### Results for crystals of three elements: minimum direct gap, effective electron mass and formation energy

VASP was used with r2SCAN to calculate the minimum direct gap, effective electron mass and formation energy of 11 crystals of three elements. The table gives the results.

| crystal | minimum direct gap (eV) | electron mass (mₑ) | formation energy (eV/atom) |
|---|---|---|---|
| Zr3HfSe8 (P1) | 1.055 | 0.7 | -1.4570 |
| HgPbS2 (P3m1) | 1.078 | 0.2 | -0.3008 |
| Zn5PbS6 (P3m1) | 1.322 | 0.9 | -0.8560 |
| Cs3AgGe4 (Pmmn) | 1.483 | 0.6 | -0.2744 |
| Sc5AlN6 (R32) | 2.084 | 0.5 | -1.9523 |
| LiInS2 (R-3m) | 2.349 | 0.5 | -1.1070 |
| Li3SbO4 (P-43n) | 3.057 | 0.5 | -1.8871 |
| Na2CO3 (P6_3/mmc) | 4.032 | 0.6 | -1.8849 |
| NaBO2 (P2_1/c) | 4.861 | 0.6 | -2.4292 |
| KScF4 (I-4m2) | 6.462 | 2.8 | -3.7112 |
| LiHF2 (R-3m) | 9.450 | 0.8 | -2.4910 |

The minimum direct gap is largest for LiHF2 and smallest for Zr3HfSe8. The values are 9.450 eV and 1.055 eV. Crystals with a higher formation energy mostly have a smaller minimum direct gap. Cs3AgGe4 and Zr3HfSe8 break the tendency. With -0.2744 eV/atom, the formation energy of Cs3AgGe4 is higher than the -1.4570 eV/atom of Zr3HfSe8. Its minimum direct gap, 1.483 eV, is larger than the 1.055 eV of Zr3HfSe8. Na2CO3 and Sc5AlN6 form another exception. Na2CO3 has the higher formation energy, -1.8849 eV/atom against -1.9523 eV/atom. Its minimum direct gap is nonetheless larger, 4.032 eV against 2.084 eV. Of the crystals listed, 3 contain sulfur. Their minimum direct gap averages 1.583 eV, against 4.061 eV for the others.